### Calculated formation energy, band gap and mean nearest-neighbour distance of crystals that contain aluminium

This table brings together 11 crystals that contain aluminium and reports their formation energy, band gap and mean nearest-neighbour distance, which we compute with r2SCAN+rVV10 in the unnamed plane-wave code.

| crystal | formation energy (eV/atom) | band gap (eV) | mean nearest-neighbour distance (Å) |
|---|---|---|---|
| ScAl3C3 (P6_3/mmc) | -0.5425 | 0.27 | 2.06 |
| AlCuRu2 (Heusler) | -0.0889 | 0.00 | 2.56 |
| SrZrAl2O6 (R32) | -3.3652 | 3.99 | 1.95 |
| AlB2N3 (P-6m2) | -0.6440 | 0.29 | 1.59 |
| TiAlCoRu (F-43m) | -0.7513 | 0.16 | 2.56 |
| CaZrAl2O6 (R32) | -3.4237 | 4.22 | 1.93 |
| ZrAl2PbO6 (R32) | -2.8606 | 2.40 | 1.97 |
| AlCuPt2 (I4/mmm) | -0.7484 | 0.00 | 2.63 |
| Al2Co (antifluorite) | -0.1788 | 0.00 | 2.43 |
| BaZrAl2O6 (R32) | -3.2307 | 3.53 | 1.99 |
| AlCuPd2 (I4/mmm) | -0.6421 | 0.00 | 2.61 |

The formation energy ranges from -3.4237 eV/atom for CaZrAl2O6 to -0.0889 eV/atom for AlCuRu2. As a rule, the crystals with the higher formation energy show the smaller band gap.

ScAl3C3 and AlCuPt2 run against this trend: ScAl3C3 has the higher formation energy (-0.5425 eV/atom against -0.7484 eV/atom), yet its band gap is larger, 0.27 eV against 0.00 eV. Averaged over the 4 crystals that contain oxygen, the formation energy comes to -3.2201 eV/atom, compared with -0.5137 eV/atom for the rest. Whether all of these crystals can be made is a question that calculations of this kind do not answer, and some of them exist only on paper.